15 crystals of space group I4/mmm, each with its elastic constant C13 and band gap. The numbers come from my PBE calculations in the unnamed plane-wave code.

```
crystal        C13 (GPa)  band gap (eV)
Sr4Hf3O10          71.04          3.705
Ba3Sn2O7           67.54          1.663
Sc2SeO2            37.11          1.195
LiAuO              46.32          0.991
Sr4TaNbAl2O12      95.22          0.840
Sc3InN4           117.86          0.669
Sc3GaN4           127.78          0.594
Na4MgTe2Br2        12.58          0.518
Sc3AlN4           124.49          0.405
YIn2BN4           127.19          0.295
Cs4RbCa2As3         8.19          0.253
Cs5Ca2As3           8.14          0.170
LaC2               25.04          0.000
WSi2               92.52          0.000
Sc3BN4            124.79          0.000
```

The band gap and the elastic constant C13 show no clear connection here. Of all entries, Sc3GaN4 has the highest elastic constant C13 (127.78 GPa) and Cs5Ca2As3 the lowest (8.14 GPa). Averaged over the 5 crystals that contain nitrogen, the elastic constant C13 is 124.42 GPa. For the others it is 46.37 GPa. Whether each of these crystals can be made is open. Calculations of this kind do not answer it, and some crystals are purely theoretical.